## Crystals that contain sodium: volume per atom and formation energy

Here are calculated values for 7 crystals that contain sodium, covering volume per atom and formation energy, obtained with PBE+SOC using SIESTA. The mean atomic mass is included for reference and follows from the formula, not from any calculation.

| crystal | structure | volume per atom (Å³) | mean atomic mass (u) | formation energy (eV/atom) |
|---|---|---|---|---|
| NaClF2 | R-3m | 16.7 | 24 | -1.629 |
| NaLiMg2Pd2H6 | P-3m1 | 11.7 | 25 | -0.218 |
| RbNaH2 | P4/mmm | 22.0 | 28 | -0.180 |
| NaBrF2 | R-3m | 19.5 | 35 | -1.706 |
| Ba2NaLiPd2H6 | P-3m1 | 15.6 | 44 | -0.532 |
| NaIF2 | R-3m | 23.8 | 47 | -1.793 |
| NaSr | CsCl type | 44.3 | 55 | -0.017 |

Sorting by formation energy tells little about the volume per atom here, as the two do not appear to be related. Looking at the formation energy, the extremes are NaSr at -0.017 eV/atom and NaIF2 at -1.793 eV/atom. Averaged over the 3 entries that contain fluorine, the formation energy is -1.709 eV/atom, while the remaining crystals average -0.237 eV/atom.